Calculated band gap and lattice parameter a for crystals with the Heusler structure that contain antimony

The following table gives band gap and lattice parameter a for 14 crystals with the Heusler structure that contain antimony, as calculated by GPAW at the r2SCAN level.

| crystal | band gap (eV) | a (Å) |
|---|---|---|
| CsNa2Sb | 1.143 | 8.07 |
| Li2TlSb | 0.488 | 7.04 |
| MnNi2Sb | 0.000 | 6.03 |
| Ca2AgSb | 0.000 | 7.53 |
| Li2AgSb | 0.000 | 6.57 |
| KLi2Sb | 1.865 | 7.19 |
| Ba2AgSb | 0.436 | 8.35 |
| Mg2AgSb | 0.000 | 6.98 |
| LiPd2Sb | 0.000 | 6.34 |
| RbLi2Sb | 1.562 | 7.41 |
| CsLi2Sb | 1.096 | 7.69 |
| MnPd2Sb | 0.000 | 6.46 |
| LiAg2Sb | 0.000 | 6.73 |
| CsK2Sb | 1.618 | 8.63 |

Band gap and lattice parameter a tend to rise together across the table. KLi2Sb departs from the tendency relative to Ba2AgSb: band gap 1.865 eV against 0.436 eV, lattice parameter a 7.19 Å against 8.35 Å. Its lattice parameter a is thus smaller although its band gap is larger. The largest value of lattice parameter a belongs to CsK2Sb (8.63 Å), the smallest to MnNi2Sb (6.03 Å).